Computed densities of states near the Fermi level for crystals that contain oxygen

For 8 crystals that contain oxygen we calculated the densities of states near the Fermi level with r2SCAN, using GPAW. The results are collected in the table below. Unlike the other columns, the mean atomic mass is obtained from the formula rather than from the calculations.

```
crystal	mean atomic mass (u)	DOS within 0.2 eV of the Fermi level (states/eV per atom)
MgCu3O4 (P3m1)	35	0.917
TiBiO3 (R3m)	61	0.651
CaRuO3 (Cmcm)	38	0.629
FeO (rock salt)	36	0.595
TiAlBi2O6 (P4/mmm)	59	0.368
AsO2 (P4_2/mnm)	36	0.302
InWO4 (Cmmm)	60	0.183
Mg2ZnCuO4 (P4/mmm)	30	0.174
```

MgCu3O4 shows the highest density of states near the Fermi level (0.917 states/eV per atom) and Mg2ZnCuO4 the lowest (0.174 states/eV per atom). Within this set, the density of states near the Fermi level does not vary with the mean atomic mass in any systematic way. TiBiO3 and InWO4 have almost the same mean atomic mass (61 u and 60 u) but clearly different values of the density of states near the Fermi level (0.651 states/eV per atom and 0.183 states/eV per atom).